The table lists 9 films that contain mercury with their electron affinity and band gap. Every value comes from my HSE06@PBE calculations in GPAW 26.7.0. The structures themselves come from an earlier relaxation with PBEsol.

| crystal | crystal structure | film | electron affinity (eV) | band gap (eV) |
|---|---|---|---|---|
| Zn5Cd3Hg2O10(11-20) | – | 8 Å, Hg at the surface | 5.018 | 2.3 |
| Hg2P3Cl(001) | C2/c | 11.2 Å | 4.859 | 0.6 |
| ZnHgS2(11-20) | R3m | 5.9 Å | 3.977 | 2.5 |
| MgZnHgTe3(100) | Imm2 | 6.7 Å | 3.553 | 2.0 |
| Cd2HgSe2S(100) | Imm2 | 8.5 Å | 4.317 | 1.9 |
| Zn2HgTe2Se(100) | Imm2 | 8.6 Å | 3.746 | 1.9 |
| Zn2CdHgS4(010) | Cm | 3.9 Å | 3.450 | 3.5 |
| Be2CdHgS4(11-20) | P3m1 | 9.3 Å | 3.681 | 2.6 |
| Zn2HgSeS2(100) | Imm2 | 3.9 Å | 3.461 | 3.0 |

There is a loose tendency for crystals with a larger band gap to have a smaller electron affinity. I'd point out Zn5Cd3Hg2O10(11-20) and Zn2HgTe2Se(100) as a counterexample. Zn5Cd3Hg2O10(11-20) has a band gap of 2.3 eV and Zn2HgTe2Se(100) one of 1.9 eV, while their electron affinities are 5.018 eV and 3.746 eV, so the electron affinity of Zn5Cd3Hg2O10(11-20) is larger. Split by whether they contain sulfur, the crystals give mean band gaps of 2.7 eV (those 5) and 1.7 eV (the rest).